# Density of states near the Fermi level and mean nearest-neighbour distance across crystals that contain sulfur

Below you'll find 8 crystals that contain sulfur with their density of states near the Fermi level and mean nearest-neighbour distance. These are calculated values. The method was vdW-DF-C09, run in SIESTA. The mean atomic mass column comes straight from the formula, not from any calculation.

```
crystal   structure  mean atomic mass (u)  DOS within 0.2 eV of the Fermi level (states/eV per atom)  mean nearest-neighbour distance (Å)
Zr2TeS3        P3m1                    68                                                        0.2                                2.614
GaIn2S4        P3m1                    61                                                        0.4                                2.473
TaS2      CdI2 type                    82                                                        0.5                                2.467
InSbTe2S         Cm                   105                                                        0.5                                2.818
TaS2           R-3m                    82                                                        0.5                                2.465
TaSeS        P6_3mc                    97                                                        0.8                                2.514
Nb2SeS3        P3m1                    60                                                        0.9                                2.494
Nb2TeS3        P3m1                    68                                                        1.0                                2.529
```

There is no clear link between mean atomic mass and density of states near the Fermi level among these crystals. With 61 u and 60 u, GaIn2S4 and Nb2SeS3 are close in mean atomic mass. In density of states near the Fermi level they are not, at 0.4 states/eV per atom against 0.9 states/eV per atom.